The data set covers 16 crystals that contain tin. For each of them the table gives the Young's modulus, bulk modulus and elastic constant C44, calculated with rigid-ion Morse in LAMMPS.

| crystal | structure | Young's modulus (GPa) | bulk modulus (GPa) | C44 (GPa) |
|---|---|---|---|---|
| SnSiO4 | I-4m2 | 110.7 | 206.44 | 10.93 |
| SnSiO4 | P-3m1 | 73.2 | 92.03 | 18.09 |
| SnO2 | Fd-3m | 40.0 | 76.47 | 22.39 |
| Ba2SnO4 | I4/mmm | 125.8 | 100.70 | 30.43 |
| SnO2 | fluorite | 261.1 | 232.56 | 39.40 |
| Ba6SiSnO10 | I-42m | 80.7 | 56.65 | 40.97 |
| ZrSiGeSnO8 | I-4 | 232.1 | 217.31 | 59.66 |
| MnSnO3 | R32 | 183.2 | 145.31 | 76.08 |
| BaSr2TiSn2O9 | P-3m1 | 228.2 | 158.26 | 83.83 |
| Ba2CaSn3O9 | P4/mmm | 226.3 | 155.15 | 86.46 |
| Ba4ZrSn3O12 | Im-3m | 237.6 | 159.84 | 93.49 |
| Ba7CaSn8O24 | Pm-3m | 228.3 | 154.50 | 94.44 |
| Mg4SiGeSn2O12 | R3 | 258.0 | 205.68 | 97.76 |
| Sr2TiSnO6 | P4/mmm | 237.3 | 161.70 | 104.00 |
| BaSrTiSnO6 | F-43m | 228.6 | 159.86 | 109.38 |
| GeSn3O8 | R-3 | 326.3 | 243.77 | 114.27 |

I find the highest elastic constant C44 for GeSn3O8 (114.27 GPa) and the lowest elastic constant C44 for SnSiO4 (I-4m2) (10.93 GPa). Crystals with a higher elastic constant C44 mostly have a higher Young's modulus as well. Ba7CaSn8O24 has a higher elastic constant C44 than SnO2 (fluorite) (94.44 GPa against 39.40 GPa), yet its Young's modulus is lower (228.3 GPa against 261.1 GPa). For the 3 crystals that contain titanium, the elastic constant C44 averages 99.07 GPa, against 60.34 GPa for the remaining ones.